**Density and minimum direct gap of crystals of space group P-43m**

For 16 crystals of space group P-43m, we compute the density and minimum direct gap with PBE, using Quantum ESPRESSO, and collect the results in the table below.

```
crystal     density (g/cm³)  minimum direct gap (eV)
LiGaF4                3.215                    5.553
AlB3N4                3.384                    3.603
Mg3ZnO4               3.430                    2.671
TaCu3S4               4.891                    2.327
TaCu3Se4              6.111                    2.032
TaCu3Te4              6.769                    1.567
ScIn3N4               5.883                    1.089
Zr3HfS8               4.742                    0.965
B4SbP3                4.050                    0.921
Au4SO                10.869                    0.887
Al4Sb3As              4.008                    0.876
Y3AlN4                4.478                    0.713
SrLi3GaTe4            3.960                    0.664
Si3Ge5                4.157                    0.549
KSrIn3P4              3.592                    0.338
Si3Ge4Sn              4.310                    0.167
```

For this set of crystals, knowing the density tells us little about the minimum direct gap. For the density, we find a mean of 6.834 g/cm³ among the 3 crystals that contain sulfur and a mean of 4.411 g/cm³ among the others.